**Calculated net spin moment per atom and mean nearest-neighbour distance for crystals that contain molybdenum**

All values in the table are calculated results: the net spin moment per atom and mean nearest-neighbour distance of 10 crystals that contain molybdenum, obtained with LDA in SIESTA.

```
crystal     structure  net moment per atom (μB)  mean nearest-neighbour distance (Å)
VWMo2Te8         P3m1                      0.04                               2.7073
VMoTe2Se2       P-6m2                      0.15                               2.6033
CoRu2Mo         P-6m2                      0.24                               2.5485
ReMoSe4         P-6m2                      0.00                               2.5253
ReMoSeS3         P3m1                      0.00                               2.4061
NbReMo2S8       P-6m2                      0.00                               2.4014
AgMoP2Se6          C2                      0.29                               2.3266
Ba2ZrMoO6       Fm-3m                      0.00                               2.1716
ZrHfNbMoO8         P2                      0.23                               2.0077
ZrHfTiMoO8         P2                      0.16                               1.9701
```

For the 3 crystals in the table that contain rhenium, the mean net spin moment per atom comes to 0.00 μB. For all the others it is 0.16 μB. Knowing the net spin moment per atom of a crystal in this table does not tell us much about its mean nearest-neighbour distance.